For 13 point defects in crystals that contain silicon, the distance to the site's neighbours and change in volume per atom were calculated with PBE using the unnamed plane-wave code, and the results are given below.

```
crystal        crystal structure                      defect  mean distance to neighbours (Å)  change in volume (%)
ZrSi2N4                       Pm                     12.5% O                            1.630                -1.023
Co4NiSi10                   C2/m                    12.5% Pt                            2.475                 2.441
CaSi2                       R-3m  Sr-doped, cell of 24 atoms                            3.135                 1.379
CoSi                       P2_13  Zn-doped, cell of 32 atoms                            2.591                 1.769
Si3Ge3N8                     P-6                     12.5% C                            1.855                 2.897
CoNi3Si8                    Cmmm  Fe-doped, cell of 24 atoms                            2.306                -0.680
PtIrSi2                   Pmn2_1                      25% Ru                            2.653                -0.564
TaSi2                       Fddd                    6.25% Zr                            2.906                 0.639
Zr2Hf2Si4Se3S               I4mm  Ni-doped, cell of 48 atoms                            2.656                -0.096
SiC                     wurtzite                     6.25% P                            1.836                -0.473
TiSi                        Pnma                      25% Nb                            2.655                 0.907
SiGe6                       R-3m  Sb-doped, cell of 42 atoms                            2.674                 1.948
LiSiNO                    Pca2_1  Mn-doped, cell of 32 atoms                            2.111                 1.161
```

The largest change in volume per atom in the table belongs to Si3Ge3N8 with 12.5% C (2.897 %), the smallest to ZrSi2N4 with 12.5% O (-1.023 %). Sorting by distance to the site's neighbours gives no clear order in change in volume per atom. The change in volume per atom of Ni-doped Zr2Hf2Si4Se3S is -0.096 % and that of Sb-doped SiGe6 is 1.948 %, although their distance to the site's neighbours is nearly the same: 2.656 Å against 2.674 Å.